# A table of elastic constant C13, Young's modulus and formation energy for crystals of three elements

The table below lists the elastic constant C13, Young's modulus and formation energy of 6 crystals of three elements. All values were calculated with PW91 in GPAW.

```
crystal  structure  C13 (GPa)  Young's modulus (GPa)  formation energy (eV/atom)
ScAlN2      P4/mmm     131.68                  402.4                     −1.4309
ScGaN2      P4/mmm     126.05                  334.1                     −0.9142
ScInN2      P4/mmm     122.31                  281.2                     −0.7583
YAlN2       P4/mmm     100.07                  319.9                     −1.0581
GaBP2         P3m1      39.64                  181.5                     −0.1262
LaH2F       P6/mmm       9.01                   60.1                     −1.6777
```

The Young's modulus spans a range from 60.1 GPa for LaH2F up to 402.4 GPa for ScAlN2. These are the lowest and highest values in the table. Comparing any two crystals in the table, the one with the higher Young's modulus will usually have the higher elastic constant C13 too. This is a general pattern rather than a rule without exceptions.

We can see an exception when we compare YAlN2 with ScInN2. YAlN2 has the higher Young's modulus (319.9 GPa against 281.2 GPa), and yet its elastic constant C13 of 100.07 GPa is lower than the 122.31 GPa of ScInN2. On average, the Young's modulus is 339.2 GPa for the 3 crystals that contain scandium and 187.2 GPa for all the others.